Calculated values of the change in volume per atom, maximum gap near the Fermi level and maximum atomic spin moment are reported here for 10 point defects in crystals that contain oxygen. All calculations were carried out in VASP at the PBEsol level.

```
crystal,crystal structure,defect,change in volume (%),max. gap near the Fermi level (eV),max. spin moment of an atom (μB)
SiO2,P4_32_12,25% B,-12.52,5.5,0.192
MnHO2,P2_1/c,12.5% Zn,-2.50,0.3,3.681
BaSnO3,cubic perovskite,14.3% V,-1.90,1.6,0.878
K2Al2Sb2O7,P-3m1,"Si-doped, cell of 26 atoms",-1.36,1.2,0.227
ZrHfO4,Pc,"N-doped, cell of 24 atoms",0.36,2.6,0.477
WMoO6,P4/n,4.17% N,0.66,0.3,0.308
BaSrTi2O6,I4mm,8.33% N,0.67,0.9,0.476
SnO2,P1,12.5% N,0.69,0.9,0.611
Sr2ZrTiO6,I4/m,8.33% N,1.08,1.4,0.458
Li2ZnGeO4,Pc,12.5% N,1.46,1.9,0.525
```

In this set, the maximum gap near the Fermi level and the change in volume per atom appear to be unrelated. The largest change in volume per atom in the table is found for Li2ZnGeO4 with 12.5% N (1.46 %), the smallest for SiO2 with 25% B (−12.52 %).